## The gap between filled and empty levels and defect formation energy of point defects in crystals that contain carbon, as calculated

For 13 point defects in crystals that contain carbon, I calculated the gap between filled and empty levels and defect formation energy with PBE in VASP 6.6.1, and the results are in the table below.

```
crystal,crystal structure,defect,gap between filled and empty levels (eV),defect formation energy (eV)
Si5GeC6,P3m1,"C-on-Ge antisite, cell of 48 atoms",1.71,2.1
Si4Ge3C,Pm,"C vacancy (site 2 of 2), cell of 31 atoms",0.00,0.3
Al4C3,C2/m,"C vacancy (5-fold site), +1.2% biaxial strain in the (11-20) plane, cell of 27 atoms",0.02,2.5
SiC,P6_3mc,"Si vacancy (site 3 of 3), cell of 47 atoms",0.41,6.8
TiSiC2,P3m1,"C-on-Si antisite (site 2 of 2), cell of 32 atoms",0.90,4.5
Si4PbC5,R3m,"Pb interstitial, cell of 31 atoms",0.00,9.2
Si6GeC5,P31m,"Si vacancy (site 3 of 3), cell of 35 atoms",0.04,2.7
AlAuC2N4,C2/m,"Al interstitial, cell of 25 atoms",0.00,1.9
LiC,Immm,"C interstitial, cell of 33 atoms",1.48,1.9
SrC2,C2/c,"Sr interstitial, cell of 25 atoms",0.00,3.1
Si3Ge3SnC,R3m,"Ge vacancy, cell of 31 atoms",0.00,0.9
Si4SnC5,R3m,"C vacancy (site 2 of 5), cell of 29 atoms",0.00,4.7
Zn3CS,R32,"C interstitial, cell of 31 atoms",0.64,1.6
```

In terms of defect formation energy, the range runs from 0.3 eV for the C vacancy in Si4Ge3C up to 9.2 eV for the Pb interstitial in Si4PbC5. No clear link shows up between the gap between filled and empty levels and the defect formation energy in this set. On average, the defect formation energy is 1.5 eV for the 4 crystals that contain germanium and 4.0 eV for the others. The defect energies are for neutral defects, with atoms exchanged with the pure elements.